# Computed Young's modulus, longitudinal speed of sound and transverse speed of sound for a set of crystals of space group R3 that contain oxygen

The Young's modulus, longitudinal speed of sound and transverse speed of sound shown for these 17 crystals of space group R3 that contain oxygen are calculated values, obtained with MACE-MPA-0 in MACE.

| crystal | Young's modulus (GPa) | longitudinal speed of sound (km/s) | transverse speed of sound (km/s) |
|---|---|---|---|
| LiAgBi2O6 | 80 | 4.0 | 2.0 |
| NaLiGeTeO6 | 75 | 4.6 | 2.6 |
| Zr4TeS3O4 | 109 | 5.5 | 2.7 |
| MgCdSn2O6 | 149 | 5.8 | 3.0 |
| Ta2PbO6 | 134 | 4.2 | 2.5 |
| La2MnCdO6 | 105 | 5.3 | 2.4 |
| AlInSn2O6 | 127 | 5.7 | 2.8 |
| Sc3BiO6 | 167 | 6.4 | 3.4 |
| Mg2ZrTiO6 | 193 | 7.7 | 4.3 |
| YAl3O6 | 248 | 8.4 | 4.7 |
| CoNi2TeO6 | 180 | 6.6 | 3.4 |
| K2NbBiO6 | 71 | 4.5 | 2.4 |
| BaCdSn2O6 | 98 | 4.7 | 2.4 |
| ZnSiBi2O6 | 70 | 3.9 | 1.7 |
| LaTiRu2O6 | 97 | 5.7 | 2.3 |
| Hf2AlCuO6 | 179 | 5.7 | 2.9 |
| NiSiBi2O6 | 160 | 4.9 | 2.7 |

Where the transverse speed of sound is higher, the Young's modulus is usually higher too. NaLiGeTeO6 and La2MnCdO6 do not fit the pattern. The transverse speed of sound of NaLiGeTeO6, 2.6 km/s, is higher than that of La2MnCdO6, 2.4 km/s, but its Young's modulus is lower: 75 GPa versus 105 GPa. Those that contain aluminium, 3 in all, reach a mean Young's modulus of 185 GPa, while the remaining crystals average 121 GPa.